Crystals of three elements: calculated mean nearest-neighbour distance and density

Below are calculated values of the mean nearest-neighbour distance and density for 12 crystals of three elements. The method is r2SCAN, and the program is VASP. The column with the mean atomic mass is not a computed result. It is derived from the formula.

\begin{tabular}{lrrrr}
\hline
crystal & structure & mean atomic mass (u) & mean nearest-neighbour distance (Å) & density (g/cm³) \\
\hline
HfSiO4 & I-4m2 & 45.10 & 1.83 & 6.695 \\
NbSi7C8 & Cm & 24.10 & 1.90 & 3.694 \\
Hf2N2O & C2/c & 80.20 & 2.08 & 10.767 \\
Ta5NbN6 & Pmm2 & 90.14 & 2.22 & 13.828 \\
ZrTa6C7 & C2/m & 90.07 & 2.23 & 13.144 \\
Zr3CN2 & C2/m & 52.28 & 2.30 & 6.999 \\
TiAl6Co & P-6m2 & 33.59 & 2.50 & 3.582 \\
Na3InS2 & Pmmm & 41.32 & 2.66 & 2.486 \\
TaNbIr2 & P4/mmm & 164.57 & 2.79 & 17.205 \\
Sr2LiPt & R3m & 94.32 & 2.89 & 4.775 \\
MgInBi & P4/nmm & 116.03 & 3.08 & 6.712 \\
LiGdHg2 & Heusler & 141.34 & 3.08 & 10.405 \\
\hline
\end{tabular}

As a tendency, the mean atomic mass is higher in crystals whose density is higher. This does not hold for every pair. Hf2N2O and Sr2LiPt go against this tendency. The density of Hf2N2O is higher, 10.767 g/cm³ against 4.775 g/cm³. Yet its mean atomic mass is lower, 80.20 u against 94.32 u. Density is mean atomic mass divided by volume per atom. The atoms of Sr2LiPt are heavier than those of Hf2N2O. But the volume per atom is 32.80 Å³ against 12.37 Å³. This is why Sr2LiPt is less dense.